This table gives electron affinity and ionisation energy for 9 films with (110) faces. Calculations done in GPAW at the PBEsol+D3(BJ) level. Before these runs, all structures were relaxed with PBE.

| crystal | crystal structure | film | electron affinity (eV) | ionisation energy (eV) |
|---|---|---|---|---|
| Sn(110) | diamond | 11.7 Å, H-capped | 4.3 | 4.4 |
| InCuSe2(110) | I-42d | 4.2 Å | 4.2 | 5.3 |
| Hg3TeSe2(110) | – | 7 Å, Se at the surface | 4.9 | 5.4 |
| GaP(110) | zinc blende | 5.8 Å | 5.0 | 5.4 |
| ZnSe(110) | zinc blende | 18.3 Å | 4.3 | 5.7 |
| GaN(110) | zinc blende | 6.4 Å | 4.3 | 5.9 |
| GaAgSe2(110) | I-42d | 4.3 Å | 3.9 | 6.0 |
| BaCaCl4(110) | – | 10 Å, Ca at the surface | 2.2 | 6.6 |
| SiS2(110) | I-42d | 8.0 Å | 4.4 | 6.8 |

In this table, electron affinity does not track ionisation energy in any visible way. The ionisation energy of SiS2(110) is the highest here, 6.8 eV. That of Sn(110) is the lowest, 4.4 eV.